Calculations with PBE in VASP supply the formation energy and lattice parameter a of 13 crystals of space group P6_222 that contain nickel, which the following table sets side by side. Unlike the other columns, the mean atomic mass needs no calculation beyond the formula itself.

| crystal | formation energy (eV/atom) | mean atomic mass (u) | a (Å) |
|---|---|---|---|
| LaNi2B | −0.37 | 66.8 | 5.48 |
| FeNiHg4 | 0.26 | 152.8 | 5.39 |
| Cd4NiCu | −0.01 | 95.3 | 5.30 |
| Mg4MnNi | 0.05 | 35.1 | 5.24 |
| Mg4NiCu | −0.15 | 36.6 | 5.22 |
| Mg2Ni | −0.18 | 35.8 | 5.20 |
| MgTiNi | −0.17 | 43.6 | 5.13 |
| YNi2B | −0.51 | 54.3 | 5.09 |
| MgNiB | −0.17 | 31.3 | 5.04 |
| LuNi2B | −0.56 | 75.8 | 5.00 |
| CrNiAg4 | 0.36 | 90.4 | 4.96 |
| MgNiC | 0.31 | 31.7 | 4.92 |
| LuNi2C | −0.35 | 76.1 | 4.86 |

The mean atomic masses scatter without a clear trend when we order the crystals by lattice parameter a. The largest lattice parameter a belongs to LaNi2B (5.48 Å) and the smallest to LuNi2C (4.86 Å).